# Computed mean nearest-neighbour distance, minimum direct gap, ionisation energy and surface energy across films that contain gallium

This table collects 8 films that contain gallium. Their mean nearest-neighbour distance, minimum direct gap, ionisation energy and surface energy were calculated with the unnamed plane-wave code at the r2SCAN level.

```
crystal             crystal structure    film  mean nearest-neighbour distance (Å)  minimum direct gap (eV)  ionisation energy (eV)  surface energy (J/m²)
Sr2GaSbO6(100)                   I4/m   8.3 Å                                 2.02                      1.7                   6.207                  1.373
Al4GaAsP4(11-20)                  R3m   7.8 Å                                 2.34                      1.8                   5.857                  0.952
Zn2GaNO2(100)                  Cmc2_1  14.4 Å                                 1.91                      1.8                   5.747                  0.955
GaAlAs2(11-20)                   P3m1  16.0 Å                                 2.44                      1.6                   5.363                  0.713
GaInO3(0001)                      R-3   4.7 Å                                 1.99                      1.8                   5.351                  1.422
GaInAsN(11-20)                    R3m   7.6 Å                                 2.08                      0.8                   5.257                  0.682
Al2Ga2InSb5(11-20)                R3m   8.8 Å                                 2.67                      1.3                   4.906                  0.529
AlGaIn3Sb5(11-20)                 R3m   6.8 Å                                 2.74                      0.7                   4.891                  0.500
```

Of the crystals in the table, 4 contain indium. Their mean minimum direct gap is 1.1 eV, while the rest average 1.7 eV. There is a general trend in the table for the minimum direct gap to be larger where the surface energy is higher. The trend does not hold for Sr2GaSbO6(100) and Al4GaAsP4(11-20). Sr2GaSbO6(100) has a higher surface energy than Al4GaAsP4(11-20) (1.373 J/m² and 0.952 J/m²). Its minimum direct gap of 1.7 eV is still smaller than the 1.8 eV of Al4GaAsP4(11-20).